We ran LDA calculations in FLEUR for 11 crystals that contain sulfur. The table shows the resulting Fermi velocity and maximum atomic spin moment. All crystal structures had been relaxed with PBEsol before these calculations. The column with mean atomic mass needs no calculation. The formula fixes it.

| crystal | mean Fermi velocity (×10⁵ m/s) | max. spin moment of an atom (μB) | mean atomic mass (u) |
|---|---|---|---|
| SmS (rock salt) | 0.50 | 5.6 | 91.2 |
| Eu2TeS (P4/mmm) | 0.60 | 6.7 | 115.9 |
| NaVS2 (R-3m) | 0.95 | 1.7 | 34.5 |
| EuS (rock salt) | 1.57 | 6.7 | 92.0 |
| Mn2SeS (P-6m2) | 2.45 | 3.3 | 55.2 |
| MnCoS (half-Heusler) | 2.48 | 3.1 | 48.6 |
| MnHgSeS (R3m) | 2.74 | 2.3 | 91.6 |
| MnCdSeS (R3m) | 2.76 | 4.0 | 69.6 |
| CrS (NiAs type) | 2.79 | 1.8 | 42.0 |
| CdCoS2 (R3m) | 3.12 | 1.2 | 58.9 |
| MnS (rock salt) | 5.34 | 3.6 | 43.5 |

A larger maximum atomic spin moment tends to go with a higher mean atomic mass. Not all crystals follow this. MnS has a larger maximum atomic spin moment than MnHgSeS, 3.6 μB against 2.3 μB. Its mean atomic mass, 43.5 u, is still lower than the 91.6 u of MnHgSeS. This also happens for MnCoS and CdCoS2. MnCoS has the larger maximum atomic spin moment, 3.1 μB compared with 1.2 μB. Still, the mean atomic mass of MnCoS is lower, 48.6 u compared with 58.9 u.